Listed below are 13 crystals of space group R32 together with their formation energy and band gap. All values were obtained from PBE calculations performed in GPAW.

```
crystal     formation energy (eV/atom)  band gap (eV)
IrRu5                          −0.0355            0.0
ZrAl2PbO6                      −2.4931            2.2
Zr2CdHgS6                      −0.9835            0.9
AlGaO3                         −2.3648            3.6
Al7Te10                        −0.4375            1.4
Ru11Mo                         −0.0138            0.0
BaZrAl2O6                      −2.8206            3.0
ZnGeO3                         −1.4795            1.3
SrZrFe2O6                      −2.0928            1.0
Zr3TeS2                        −1.3006            0.0
BaTiAl2O6                      −2.6198            1.6
BaSnO3                         −1.9470            1.2
K3Zn2HgSb3                     −0.3855            0.0
```

Of the crystals listed, Ru11Mo has the highest formation energy (−0.0138 eV/atom) and BaZrAl2O6 the lowest (−2.8206 eV/atom). Crystals with a higher formation energy tend to have a smaller band gap, although the relation is not strict.

One case that departs from this is Al7Te10, whose formation energy of −0.4375 eV/atom exceeds the −2.0928 eV/atom of SrZrFe2O6, while its band gap of 1.4 eV is larger than the 1.0 eV of SrZrFe2O6. The mean formation energy is −2.2597 eV/atom for the 7 crystals that contain oxygen and −0.5261 eV/atom for the rest of the table.

As is usual for PBE, the calculated band gaps are expected to be smaller than measured band gaps. Not every crystal listed here has necessarily been made, and calculations of this kind cannot establish whether it can be. Some are known only on paper.